Substitution energy, distance to the site's neighbours, gap between filled and empty levels and change in volume per atom of tellurium-doped crystals

The substitution energy, distance to the site's neighbours, gap between filled and empty levels and change in volume per atom given here for 8 tellurium-doped crystals are results of r2SCAN+D3(BJ)-ATM calculations carried out with the unnamed code.

```
crystal,crystal structure,defect,substitution energy (eV),mean distance to neighbours (Å),gap between filled and empty levels (eV),change in volume (%)
Si3N4,P31c,"Te-doped, cell of 28 atoms",8.6,2.050,2.5,5.0
GaS,R-3m,"Te-doped, cell of 52 atoms",1.1,2.601,2.0,2.0
InSbS,C2/m,"Te-doped, cell of 36 atoms",0.7,2.859,1.3,1.8
K3NaSe2O8,P-3m1,"Te-doped, cell of 42 atoms",0.3,1.813,4.1,1.7
CdS,wurtzite,"Te-doped, cell of 48 atoms",3.4,2.840,0.8,1.4
ZnGeSb2,I-42d,"Te-doped, cell of 32 atoms",0.3,2.722,0.0,1.1
BaIF,P4/nmm,"Te-doped, cell of 24 atoms",2.7,3.978,0.6,0.5
Al4SbAsP2,R3m,"Te-doped, cell of 32 atoms",0.2,2.672,0.0,-0.5
```

A tendency is seen for the change in volume per atom to be larger in crystals whose gap between filled and empty levels is larger. Te-doped K3NaSe2O8 does not follow this tendency. Compared with Te-doped GaS, it has the larger gap between filled and empty levels (4.1 eV against 2.0 eV), but the smaller change in volume per atom (1.7 % against 2.0 %).

The energies listed are for neutral defects. Atoms are taken as exchanged with the pure elements.